We calculated the Poisson's ratio, Young's modulus, transverse speed of sound and longitudinal speed of sound of 15 crystals that contain nickel with MACE-MPA-0, using MACE. The results are listed below.

| crystal | Poisson's ratio | Young's modulus (GPa) | transverse speed of sound (km/s) | longitudinal speed of sound (km/s) |
|---|---|---|---|---|
| NiRu3 (Pmm2) | 0.289 | 375.3 | 3.58 | 6.6 |
| NiO (R-3m) | 0.255 | 293.1 | 4.25 | 7.4 |
| CrFeNi2 (Pmmm) | 0.265 | 262.0 | 3.55 | 6.3 |
| NiRuSi2 (Pmn2_1) | 0.280 | 251.5 | 3.78 | 6.8 |
| HfCoNiSi2 (Cccm) | 0.284 | 223.0 | 3.17 | 5.8 |
| Ni6IrRuSi8 (Pm) | 0.308 | 193.1 | 3.22 | 6.1 |
| MnFeNi (Fmm2) | 0.227 | 183.1 | 3.01 | 5.1 |
| CoNiPd2 (Pmm2) | 0.333 | 182.4 | 2.59 | 5.2 |
| CoNi2Mo2 (I4mm) | 0.366 | 166.2 | 2.52 | 5.5 |
| NiPd3Pt2Si2Ge (Pm) | 0.379 | 126.4 | 1.99 | 4.5 |
| ZnAl4Ni (I422) | 0.329 | 110.8 | 3.12 | 6.2 |
| Ti5Ni3 (P4/mmm) | 0.373 | 103.7 | 2.52 | 5.6 |
| Y3Al3NiPd2 (P-6) | 0.320 | 88.3 | 2.41 | 4.7 |
| NiSn2 (P-3m1) | 0.438 | 25.3 | 1.06 | 3.2 |
| Ba3Ni (Cmmm) | 0.332 | 12.7 | 1.10 | 2.2 |

There is a tendency for the transverse speed of sound to be higher when the Young's modulus is higher. CoNiPd2 and ZnAl4Ni run counter to this tendency. The Young's modulus of CoNiPd2 (182.4 GPa) exceeds that of ZnAl4Ni (110.8 GPa), whereas the transverse speed of sound of CoNiPd2 (2.59 km/s) is lower than that of ZnAl4Ni (3.12 km/s). Likewise, the transverse speed of sound of NiPd3Pt2Si2Ge is lower than that of Ti5Ni3 (1.99 km/s against 2.52 km/s), even though NiPd3Pt2Si2Ge has the higher Young's modulus, 126.4 GPa against 103.7 GPa. The Young's modulus ranges from 12.7 GPa for Ba3Ni to 375.3 GPa for NiRu3. Averaged over the 3 crystals that contain ruthenium, the Young's modulus is 273.3 GPa. For the rest it is 148.1 GPa.